### Young's modulus and Debye temperature for a set of crystals of space group C2/m

For 7 crystals of space group C2/m, the Young's modulus and Debye temperature were calculated with MACE-MPA-0. The calculations were run in MACE, and the results are collected in the table below. Unlike the other columns, the mean atomic mass comes from the formula alone.

| crystal | Young's modulus (GPa) | elastic Debye temperature (K) | mean atomic mass (u) |
|---|---|---|---|
| VMnAlB2 | 342.5 | 789.7 | 30.90 |
| FeNiW4B4 | 490.3 | 557.5 | 89.31 |
| YGaO3 | 138.6 | 452.7 | 41.33 |
| LiGaSiO4 | 173.8 | 634.4 | 24.11 |
| Ru3PbO8 | 167.5 | 425.9 | 53.20 |
| KSn2BiO6 | 73.7 | 290.5 | 58.15 |
| YIn4N5 | 214.5 | 463.6 | 61.82 |

The Debye temperature ranges from 290.5 K for KSn2BiO6 to 789.7 K for VMnAlB2. In general, the Debye temperature rises with the Young's modulus, though not in every case.

The tendency does not hold for FeNiW4B4 and VMnAlB2. Of the two, FeNiW4B4 has the higher Young's modulus, at 490.3 GPa compared with 342.5 GPa. Its Debye temperature, however, is lower: 557.5 K compared with 789.7 K. The mean Debye temperature is 450.9 K for the 4 crystals that contain oxygen. It is 603.6 K for all other crystals in the table.